**Calculated net spin moments per atom for crystals that contain germanium**

Below are the calculated net spin moments per atom of 10 crystals that contain germanium. The calculations used PBEsol as implemented in GPAW 26.7.0. Before these calculations, all structures were relaxed with PBE. The mean atomic mass in the table comes from the formula of each crystal rather than from the calculations.

\begin{tabular}{lrr}
\hline
crystal & mean atomic mass (u) & net moment per atom (μB) \\
\hline
YMn6Si4Ge2 (P6/mmm) & 52.0 & 0.82 \\
YMn6Ge6 (P6/mmm) & 65.7 & 0.88 \\
MnGeN2 (P3m1) & 38.9 & 0.58 \\
Mn3Ru3Ge2 (Amm2) & 76.7 & 0.90 \\
TiCo6Si3Ge3 (P3m1) & 54.1 & 0.00 \\
LaMnFeGe2 (I-4m2) & 79.0 & 0.52 \\
Fe3Mo3Ge2 (Pmmm) & 75.1 & 0.74 \\
CoNiSiGe (P4mm) & 54.6 & 0.08 \\
LaMnCoGe2 (I-4m2) & 79.6 & 0.45 \\
Mn2CdFe4Ge (R-3m) & 64.8 & 1.33 \\
\hline
\end{tabular}

Sorting the crystals by mean atomic mass does not bring any clear order into their net spin moments per atom.